The table below lists the effective hole mass and minimum direct gap of 6 crystals of space group R3m, which I calculated with LDA in SIESTA. The geometries come from an earlier relaxation with r2SCAN+D3(BJ).

```
crystal   hole mass (mₑ)  minimum direct gap (eV)
Bi4Te3S3            0.33                      0.4
In2SeS              0.15                      0.4
GaInSeS             0.22                      0.7
HgPbTe2             0.40                      0.8
MoTeSe              1.10                      1.3
W4Se7S              0.83                      1.5
```

Sorting the table by minimum direct gap puts most crystals in a similar order by effective hole mass, so a larger minimum direct gap usually means a larger effective hole mass. Not every crystal fits. Compared with Bi4Te3S3, GaInSeS has a larger minimum direct gap (0.7 eV versus 0.4 eV) but a smaller effective hole mass (0.22 mₑ versus 0.33 mₑ).